## The surface energy, electron affinity and minimum direct gap of films with (100) faces that contain oxygen

None of the values in this table are measured. The surface energy, electron affinity and minimum direct gap of these 9 films with (100) faces that contain oxygen come from PBE calculations carried out in GPAW.

| crystal | crystal structure | film | surface energy (J/m²) | electron affinity (eV) | minimum direct gap (eV) |
|---|---|---|---|---|---|
| SnO2(100) | rutile | 7.2 Å | 1.08 | 6.38 | 1.68 |
| SrTiO3(100) | I4/mcm | 8.3 Å | 0.95 | 3.68 | 2.40 |
| MgTaNbO6(100) | P4_2nm | 4.8 Å | 0.83 | 4.91 | 3.12 |
| CdSnO3(100) | C2/m | 11.6 Å | 0.74 | 6.08 | 0.89 |
| TiO2(100) | I4_1/amd | 7.6 Å | 0.51 | 4.80 | 2.81 |
| SnSiO4(100) | P2_1 | 4.6 Å | 0.37 | 5.26 | 2.80 |
| CaPbO2(100) | Pmma | 9.8 Å | 0.30 | 2.13 | 1.25 |
| NaAuO2(100) | C2/m | 6.0 Å | 0.18 | 4.55 | 1.47 |
| CdSiO3(100) | C2/m | 13.5 Å | 0.08 | 4.86 | 2.12 |

Of all the crystals listed, MgTaNbO6(100) has the largest minimum direct gap (3.12 eV) and CdSnO3(100) the smallest (0.89 eV). If you look for a link between minimum direct gap and surface energy in these data, you will not find a clear one.